**Table of band gap and electron affinity: films that contain oxygen**

I used VASP with PBE+D3(BJ) to calculate the band gap and electron affinity of the 12 films that contain oxygen in this table. Structure relaxation was done earlier, with PBEsol.

```
crystal         crystal structure    film  band gap (eV)  electron affinity (eV)
LaAgO2(11-20)                R-3m   3.8 Å           2.78                   1.845
Al2O3(0001)                  R-3c   6.5 Å           5.07                   2.015
SiO2(100)                P4_12_12   5.0 Å           5.78                   2.775
Bi2SO2(101)                I4/mmm   7.3 Å           2.05                   2.817
MgSnO3(0001)                  R-3  18.8 Å           2.90                   3.238
Li2AlGaO4(010)               C2/m   4.3 Å           2.04                   3.272
CdBiBrO2(010)              P2_1/m   8.4 Å           2.88                   3.407
Cu2O(111)                   Pn-3m   9.8 Å           0.55                   4.259
ZnO(001)                rock salt   6.4 Å           0.76                   4.272
Cd2SnO4(010)                 Pbam  10.0 Å           0.73                   5.155
SiGeO4(010)                  Cmmm   6.1 Å           2.42                   5.540
GeSnO4(001)                P2_1/c   9.8 Å           0.87                   6.632
```

Sorting by electron affinity roughly reverses the order by band gap, since larger electron affinities tend to come with smaller band gaps. I note CdBiBrO2(010) against Bi2SO2(101) as an exception: the electron affinity is 3.407 eV vs. 2.817 eV, so the electron affinity of CdBiBrO2(010) is larger, while its band gap, 2.88 eV, is larger than the 2.05 eV I get for Bi2SO2(101). I get the largest band gap for SiO2(100), at 5.78 eV, and the smallest band gap for Cu2O(111), at 0.55 eV.